# Results for point defects in crystals that contain carbon: outward shift of the neighbours, gap between filled and empty levels and maximum shift of a host atom

Each of the 6 point defects in crystals that contain carbon in the table has its outward shift of the neighbours, gap between filled and empty levels and maximum shift of a host atom listed, as calculated with PBEsol in VASP.

\begin{tabular}{lrrrrr}
\hline
crystal & crystal structure & defect & mean outward shift of neighbours (Å) & gap between filled and empty levels (eV) & max. shift of a host atom (Å) \\
\hline
Si5GeC6 & P3m1 & Ge-on-Si antisite (site 4 of 5), cell of 48 atoms & 0.059 & 1.57 & 0.1 \\
SiC & P6\_3mc & C vacancy (site 2 of 2), cell of 31 atoms & -0.004 & 0.00 & 0.1 \\
Si2PbC3 & P6\_3mc & C-on-Si antisite (site 2 of 2), cell of 36 atoms & -0.224 & 0.34 & 0.3 \\
Si4SnC5 & Cm & C vacancy (site 3 of 5), cell of 29 atoms & -0.048 & 0.39 & 0.2 \\
GeSiC2 & P-4m2 & Ge-on-C antisite (next to 2 Ge and 2 Si), cell of 32 atoms & 0.251 & 0.00 & 0.3 \\
Al4C3 & R-3m & C vacancy (6-fold site), cell of 27 atoms & 0.012 & 0.00 & 0.0 \\
\hline
\end{tabular}

In this table, the gap between filled and empty levels and the outward shift of the neighbours are not related in any clear way.